Calculated band gap and electron affinity of films that contain silicon

Listed below are the calculated band gap and electron affinity of 21 films that contain silicon. The calculations were done with PBEsol in VASP 6.6.1.

| crystal | crystal structure | film | band gap (eV) | electron affinity (eV) |
|---|---|---|---|---|
| ZrSiC2(11-20) | R3m | 9.9 Å | 0.8 | 2.883 |
| CaLi4MgSi2(11-20) | R3m | 6.7 Å | 0.2 | 3.299 |
| NbSi3C4(11-20) | P3m1 | 6.3 Å | 0.3 | 4.227 |
| CdAg2SiTe4(100) | I-42m | 15.7 Å | 0.8 | 4.653 |
| ZnSiCS(11-20) | – | 8 Å, S at the surface | 0.7 | 4.094 |
| Cu2SiS3(110) | Cmc2_1 | 16.3 Å | 1.1 | 4.309 |
| Si3Ge(100) | Pmn2_1 | 7.8 Å, H-capped | 1.1 | 3.529 |
| MgSiN2(11-20) | P3m1 | 6.2 Å | 1.9 | 3.103 |
| SiSn(100) | Imm2 | 8.4 Å, H-capped | 1.0 | 3.503 |
| K2SiF6(110) | Fm-3m | 11.5 Å | 7.0 | 1.362 |
| BaTlSiH(11-20) | P3m1 | 4.5 Å | 0.2 | 3.340 |
| SiGeO4(100) | Cmmm | 9.1 Å | 2.5 | 5.298 |
| ZnSiP2(110) | I-42d | 3.8 Å | 1.5 | 4.377 |
| HfSiC2(11-20) | P3m1 | 8.3 Å | 0.9 | 3.088 |
| SiGeSn(11-20) | P3m1 | 4.2 Å, H-capped | 1.8 | 3.133 |
| SiC3(11-20) | R3m | 5.6 Å | 0.5 | 4.669 |
| Si2GeSn(11-20) | P3m1 | 4.0 Å, H-capped | 2.5 | 2.949 |
| Si2SO3(0001) | – | 7 Å, S at the surface | 2.9 | 4.276 |
| Si2N2O(010) | Cmc2_1 | 8.3 Å | 3.0 | 3.592 |
| Si5Ge4C(11-20) | R3m | 3.8 Å | 0.6 | 4.502 |
| SiGeSn2(11-20) | R3m | 8.5 Å, H-capped | 0.7 | 3.813 |

The band gap does not follow the electron affinity in any obvious way here. Averaged over the 3 crystals that contain oxygen, the electron affinity is 4.389 eV. For the others, the mean is 3.602 eV.